**Computed mean nearest-neighbour distance, maximum zone-centre phonon frequency without LO shift and effective hole mass of crystals of three elements**

Calculations with PBE in GPAW 26.7.0 supplied the mean nearest-neighbour distance, maximum zone-centre phonon frequency without LO shift and effective hole mass of the 9 crystals of three elements shown in the table.

```
crystal      structure  mean nearest-neighbour distance (Å)  max. phonon at Γ, no LO shift (cm⁻¹)  hole mass (mₑ)
ZnCd3Se4          P3m1                                2.603                                 210.2            0.18
CeTeO     half-Heusler                                2.917                                 175.6            1.28
ScInN2             R3m                                2.121                                 573.0            0.93
YTaO4            P-4m2                                2.105                                 644.3            1.40
GeSnO4            Cmmm                                1.952                                 755.6            1.41
LiBS2              R3m                                1.976                                 928.4            0.79
Na4Br3Cl         Pm-3m                                2.977                                 149.7            1.11
Al2SbAs            R3m                                2.541                                 347.2            0.18
Pb2SbCl           P3m1                                3.059                                 126.6            0.97
```

The mean nearest-neighbour distance does not follow the effective hole mass in any evident manner here. Of the entries, 3 contain oxygen. Their effective hole mass averages 1.36 mₑ, against 0.69 mₑ for the others.